This table gives the effective electron mass and minimum direct gap of 6 crystals that contain niobium. The figures were calculated, using AM05 within VASP 6.6.1. Structural relaxation was carried out earlier with PBEsol and not repeated for these calculations. The mean atomic mass is simply read off from the formula of each crystal, not obtained from the calculations.

```
crystal	structure	electron mass (mₑ)	minimum direct gap (eV)	mean atomic mass (u)
Sr2LaNbO6	I4/m	0.9	3.31	50.30
Sr2NbAlO6	I4/m	0.9	3.10	39.11
Sr2NbBiO6	I4/m	0.6	2.14	57.31
Sr2NbSbO6	I4/m	0.5	1.18	48.59
KLiNb2O6	R32	0.5	1.96	32.78
La2TaNbO8	P2	2.2	3.64	56.64
```

As a general trend, a crystal with a larger effective electron mass tends to have a larger minimum direct gap too. The largest minimum direct gap in the table belongs to La2TaNbO8, at 3.64 eV, and the smallest to Sr2NbSbO6, at 1.18 eV.